# Computed maximum atomic spin moment and maximum gap near the Fermi level of point defects in crystals that contain titanium

We calculated maximum atomic spin moment and maximum gap near the Fermi level for 10 point defects in crystals that contain titanium. The method was HSE06 and the program was the unnamed code. The results are collected in the table below. Before these calculations, each structure had been relaxed with r2SCAN.

| crystal | crystal structure | defect | max. spin moment of an atom (μB) | max. gap near the Fermi level (eV) |
|---|---|---|---|---|
| Hf3TiO8 | P-43m | Y-doped, cell of 48 atoms | 0.053 | 5.0 |
| BaSrHfTiO6 | F-43m | La-doped, cell of 40 atoms | 0.140 | 4.0 |
| CaTiGeO5 | C2/c | Ta-doped, cell of 32 atoms | 0.536 | 3.7 |
| TiNiO3 | R-3 | Ga-doped, cell of 40 atoms | 1.702 | 3.6 |
| SrTiO3 | I4/mcm | Na-doped, cell of 40 atoms | 0.368 | 2.6 |
| PbTiO3 | P4mm | P-doped, cell of 40 atoms | 0.225 | 2.5 |
| Li2TiF6 | P4_2/mnm | Bi-doped, cell of 36 atoms | 0.150 | 2.4 |
| BaTiO3 | Amm2 | Mo-doped, cell of 40 atoms | 1.150 | 1.7 |
| ZrTiPb2O6 | P4mm | In-doped, cell of 30 atoms | 0.175 | 1.4 |
| TiPBr | – | P-on-Ti antisite, sheet, cell of 36 atoms | 0.127 | 1.1 |

We find no clear trend connecting maximum atomic spin moment and maximum gap near the Fermi level for these crystals. The largest maximum gap near the Fermi level in this set belongs to Y-doped Hf3TiO8, and the smallest maximum gap near the Fermi level belongs to the P-on-Ti antisite in TiPBr. Their values are 5.0 eV and 1.1 eV.